# Crystals of three elements compared by minimum direct gaps

We use the unnamed code to calculate, with HSE06+D3(BJ), the minimum direct gaps of 12 crystals of three elements. The table collects the results. PBEsol supplies the relaxed structures on which these calculations rest. We obtain the mean atomic mass from the formula alone, not from the calculations.

| crystal | structure | mean atomic mass (u) | minimum direct gap (eV) |
|---|---|---|---|
| NaLi4F5 | I4/mmm | 14.6 | 10.2 |
| SiGeO4 | C222_1 | 27.5 | 6.3 |
| ZnSiO3 | Cm | 28.3 | 2.9 |
| LiNbO3 | R-3c | 29.6 | 4.1 |
| YNbO4 | P-4m2 | 41.0 | 3.5 |
| HfSiO4 | F-43m | 45.1 | 6.3 |
| Cu3AgO2 | R-3m | 55.1 | 2.0 |
| HfSnO4 | P-4m2 | 60.2 | 3.6 |
| HfSnO4 | P-42_1m | 60.2 | 4.4 |
| Rb2PdI6 | Fm-3m | 115.4 | 0.4 |
| Hg6SeS5 | P-4m2 | 120.2 | 0.3 |
| AgAu3O2 | R-3m | 121.8 | 2.1 |

- On the whole, the crystals with the larger minimum direct gap have the lower mean atomic mass.
- HfSnO4 (P-42_1m) and ZnSiO3 break the tendency. The minimum direct gap is larger for HfSnO4 (P-42_1m) (4.4 eV, against 2.9 eV), while the mean atomic mass is higher for HfSnO4 (P-42_1m) (60.2 u, against 28.3 u).
- We find the largest minimum direct gap for NaLi4F5, at 10.2 eV, and the smallest minimum direct gap for Hg6SeS5, at 0.3 eV.